## Results for crystals that contain tantalum: mean nearest-neighbour distance and formation energy

The table below lists the mean nearest-neighbour distance and formation energy of 12 crystals that contain tantalum, as they were calculated with PET-OMat-S in UPET.

```
crystal,structure,mean nearest-neighbour distance (Å),formation energy (eV/atom)
Ti2TaC2,P6_3/mmc,2.125,-0.6892
TaV3N4,R-3m,2.089,-1.0032
TiTa2VC4,P2/m,2.172,-0.6663
TaCu3Se4,P-43m,2.464,-0.5182
Ta2Nb3N5,C2,2.232,-1.1731
TaWN2,Imm2,2.207,-0.7328
TaAgIrMo,Pmm2,2.803,0.0514
Ta4CrW3N8,P3m1,2.165,-0.7246
Ta3SiGe5,C2,2.647,-0.2562
TaPtSi2,Pmn2_1,2.570,-0.4148
Ti2TaCo8Mo,P3m1,2.459,-0.1997
Ta2SiGe4Pb,P-42m,2.522,0.6430
```

The highest formation energy in the table was that of Ta2SiGe4Pb, 0.6430 eV/atom, and the lowest was that of Ta2Nb3N5, −1.1731 eV/atom. Where the formation energy was higher, the mean nearest-neighbour distance was mostly larger too.

This did not hold for Ti2TaC2 and Ta2Nb3N5. The formation energy of Ti2TaC2 was higher (−0.6892 eV/atom against −1.1731 eV/atom), while its mean nearest-neighbour distance was smaller (2.125 Å against 2.232 Å). For the 4 crystals that contain nitrogen, the mean formation energy was −0.9084 eV/atom. For the rest of the table it was −0.2562 eV/atom. Not all of these crystals were necessarily possible to make. The calculations did not decide this, and some existed only on paper.